The following table summarises mean nearest-neighbour distance and density for 10 crystals of space group R-3m. The values were computed in SevenNet at the SevenNet-0 level. Mean atomic masses are given for reference and were obtained from the formulae, not from the calculations.

| crystal | mean nearest-neighbour distance (Å) | density (g/cm³) | mean atomic mass (u) |
|---|---|---|---|
| KCrS2 | 2.62 | 3.1 | 39 |
| Rb2Sn2O3 | 2.38 | 4.3 | 65 |
| SrPbS2 | 3.02 | 5.4 | 90 |
| Mg2Zn3O5 | 2.14 | 5.4 | 32 |
| CoAgO2 | 2.11 | 7.6 | 50 |
| CeZr | 3.19 | 7.6 | 116 |
| YbPbTe2 | 3.21 | 7.8 | 159 |
| Nb2Co3Mo | 2.59 | 9.2 | 76 |
| AlAuO2 | 1.99 | 9.2 | 64 |
| NiRu | 2.57 | 10.5 | 80 |

- Of the crystals listed, YbPbTe2 has the largest mean nearest-neighbour distance, at 3.21 Å, and AlAuO2 the smallest, at 1.99 Å.
- On the whole, the mean nearest-neighbour distance is larger where the mean atomic mass is higher, although the tendency is not strict.
- The tendency does not hold for Rb2Sn2O3 compared with KCrS2. With mean atomic mass values of 65 u and 39 u, their mean nearest-neighbour distances are 2.38 Å and 2.62 Å, so the mean nearest-neighbour distance of Rb2Sn2O3 is smaller.